A data brief on crystals of space group R3m: effective electron mass, volume per atom and static permittivity

The effective electron mass, volume per atom and static permittivity shown for the following 9 crystals of space group R3m were obtained by calculation, with PBE as the method and VASP 6.6.1 as the code.

```
crystal    electron mass (mₑ)  volume per atom (Å³)  static relative permittivity
KNO3                     2.60                  16.6                          4.89
ScBN2                    1.38                  10.1                         36.40
AgNO3                    0.95                  13.4                         10.99
KNbO3                    0.92                  13.4                         27.68
KBrO3                    0.86                  18.6                          6.72
HfZnP2                   0.86                  23.0                         15.88
KTaO3                    0.47                  13.1                        332.45
AlBN2                    0.43                   8.3                         10.38
Al2GaB2N5                0.41                   9.0                         11.23
```

Among these crystals, KTaO3 has the highest static permittivity (332.45) and KNO3 the lowest (4.89). No clear trend links the volume per atom to the static permittivity in the data shown.